**A comparison of density of states near the Fermi level and work function among films with (100) faces**

For each of 13 films with (100) faces, we calculated the density of states near the Fermi level and work function with r2SCAN, using the unnamed code. The structures were not relaxed with the method used for these calculations. They come from an earlier relaxation with PBE.

| crystal | crystal structure | film | DOS within 0.2 eV of the Fermi level (states/eV per atom) | work function (eV) |
|---|---|---|---|---|
| ZrHfSi2(100) | P2_1/m | 15.9 Å | 0.41 | 3.5 |
| SrNb2PbO6(100) | I-42m | 11.5 Å | 0.30 | 3.1 |
| Al6Co(100) | C2/m | 4.3 Å | 0.60 | 4.3 |
| Hf4CdPd(100) | C2/m | 11.8 Å | 1.29 | 4.0 |
| WMoSi4(100) | – | 9 Å, Mo at the surface | 0.42 | 4.3 |
| WAs2(100) | C2/m | 16.0 Å | 0.54 | 4.7 |
| Cu3SbSe4(100) | I-42m | 5.7 Å | 0.52 | 5.2 |
| Ti2SeS(100) | Imm2 | 5.0 Å | 0.78 | 3.9 |
| W2MoSi6(100) | Fmmm | 6.8 Å | 0.63 | 4.3 |
| TaWSi2Ge2(100) | C2/m | 4.1 Å | 0.76 | 4.5 |
| In4CuAg(100) | I422 | 13.7 Å | 0.42 | 4.1 |
| Cu3Se2(100) | P-42_1m | 12.8 Å | 0.72 | 5.6 |
| YTaGa6(100) | I4mm | 6.0 Å | 0.66 | 4.2 |

We see no consistent pattern linking work function to density of states near the Fermi level among these crystals.